# Change in volume per atom, substitution energy and gap between filled and empty levels: results for arsenic-doped crystals that contain nitrogen

For 15 arsenic-doped crystals that contain nitrogen, we calculated change in volume per atom, substitution energy and gap between filled and empty levels with PBEsol in the unnamed code. The results are in the table.

```
crystal     crystal structure                      defect  change in volume (%)  substitution energy (eV)  gap between filled and empty levels (eV)
CN                       Pnnm  As-doped, cell of 32 atoms                   8.2                       7.1                                     0.412
NiCN2                    Cmcm  As-doped, cell of 32 atoms                   5.2                       2.6                                     0.000
ZnCN2                   I-42d  As-doped, cell of 32 atoms                   5.1                       2.4                                     2.647
ZnAlNO                 Pca2_1  As-doped, cell of 32 atoms                   5.0                       3.7                                     1.408
MgGeN2                 Pna2_1  As-doped, cell of 32 atoms                   5.0                       2.7                                     1.867
MnCN2                    R-3m  As-doped, cell of 32 atoms                   5.0                       3.2                                     0.251
Ba3ZnN2O               P4/mmm  As-doped, cell of 28 atoms                   4.7                       0.1                                     0.640
ZnGaNO                 Pca2_1  As-doped, cell of 32 atoms                   4.6                       2.3                                     0.864
Mg3BN3               P6_3/mmc  As-doped, cell of 56 atoms                   3.8                       3.1                                     0.164
MgCN2                    R-3m  As-doped, cell of 64 atoms                   3.4                       4.4                                     2.927
Al2GaIn3N6                 Cm  As-doped, cell of 48 atoms                   3.0                       3.3                                     0.056
GaN               zinc blende  As-doped, cell of 54 atoms                   2.9                       3.4                                     0.994
YN                  rock salt  As-doped, cell of 54 atoms                   2.3                       3.2                                     0.000
InN                  wurtzite  As-doped, cell of 48 atoms                  -0.6                       1.5                                     0.000
Mg2InSbN4              Pmn2_1  As-doped, cell of 32 atoms                  -2.1                      -0.6                                     1.234
```

As-doped ZnCN2 and As-doped MnCN2 have nearly the same change in volume per atom (5.1 % and 5.0 %). Their gap between filled and empty levels differs clearly: 2.647 eV against 0.251 eV. Sorted by change in volume per atom, the crystals show no clear pattern in gap between filled and empty levels. The 4 crystals that contain magnesium have a mean gap between filled and empty levels of 1.548 eV. For the others, the mean is 0.661 eV.